**Data on work function, density of states near the Fermi level and surface energy for films with (10-10) faces**

For 16 films with (10-10) faces, the table reports work function, density of states near the Fermi level and surface energy. All entries come from LDA calculations run in SIESTA 5.4.2.

| crystal | crystal structure | film | work function (eV) | DOS within 0.2 eV of the Fermi level (states/eV per atom) | surface energy (J/m²) |
|---|---|---|---|---|---|
| SiC(10-10) | NiAs type | 9.9 Å | 6.12 | 0.4 | 3.67 |
| RhRu2(10-10) | CdI2 type | 11.7 Å | 4.74 | 1.2 | 3.57 |
| YTaC2(10-10) | R-3m | 5.6 Å | 3.75 | 0.6 | 3.52 |
| TaN(10-10) | P-62m | 7.5 Å | 4.12 | 0.4 | 3.35 |
| TiWC2(10-10) | R-3m | 3.5 Å | 4.06 | 0.5 | 3.32 |
| Hf2CN(10-10) | P-3m1 | 10.9 Å | 3.05 | 0.5 | 3.10 |
| ZrMo2N3(10-10) | P6_322 | 4.3 Å | 3.24 | 0.6 | 2.83 |
| HfN(10-10) | NiAs type | 10.8 Å | 3.30 | 0.4 | 2.79 |
| VMoN2(10-10) | P-3m1 | 9.7 Å | 4.48 | 0.5 | 2.75 |
| TaMoN2(10-10) | P-3m1 | 9.9 Å | 4.32 | 0.4 | 2.63 |
| TiO(10-10) | P-62m | 7.1 Å | 3.20 | 0.7 | 2.58 |
| NiPd(10-10) | R-3m | 6.1 Å | 5.24 | 1.7 | 2.40 |
| In3Ni2(10-10) | P-3m1 | 7.5 Å | 4.42 | 0.5 | 1.71 |
| NiSb(10-10) | NiAs type | 6.9 Å | 4.78 | 0.8 | 1.34 |
| NiS(10-10) | NiAs type | 8.8 Å | 5.38 | 0.7 | 0.93 |
| Pb(10-10) | hcp | 9.0 Å | 3.82 | 0.6 | 0.51 |

Among all entries, SiC(10-10) shows the largest work function (6.12 eV) and Hf2CN(10-10) the smallest (3.05 eV). In this set, knowing the density of states near the Fermi level of a crystal says little about its work function. Of the entries, 4 contain nickel. Their mean work function is 4.96 eV, against 4.02 eV for the remainder.